**Net spin moments per atom across crystals that contain iron**

Table of net spin moments per atom for 14 crystals that contain iron. The calculations were done in FLEUR with PBEsol. Before these calculations, all structures had been relaxed with PBE. Mean atomic mass is worked out from the formula, not computed in the runs.

```
crystal     structure  mean atomic mass (u)  net moment per atom (μB)
Fe2NiCuPt4       Pmma                 126.8                       1.1
Fe2Ni8PdPt       P2/m                  73.6                       1.0
HfFe6Ge6       P6/mmm                  73.0                       0.8
FeCoNiPd          R3m                  70.0                       1.4
FeGe            P2_13                  64.2                       0.5
InFe2Co4Si       R-3m                  61.3                       1.3
AlFeBi2O6         R-3                  59.7                       0.5
Fe2NiCu        P4/mmm                  58.5                       1.5
FeCo2          I4/mmm                  57.9                       1.9
FeNi2          I4/mmm                  57.7                       1.3
MnFe6Co        P4/mmm                  56.1                       2.0
La2FeCoO6       Fm-3m                  48.9                       0.5
FeCoB            Fmmm                  41.9                       1.0
Fe2SO            R-3m                  39.9                       0.0
```

In this table, net spin moment per atom and mean atomic mass don't show any clear relation.

One caveat: calculations of this type can't tell whether all of these crystals can be made, and some are only on paper.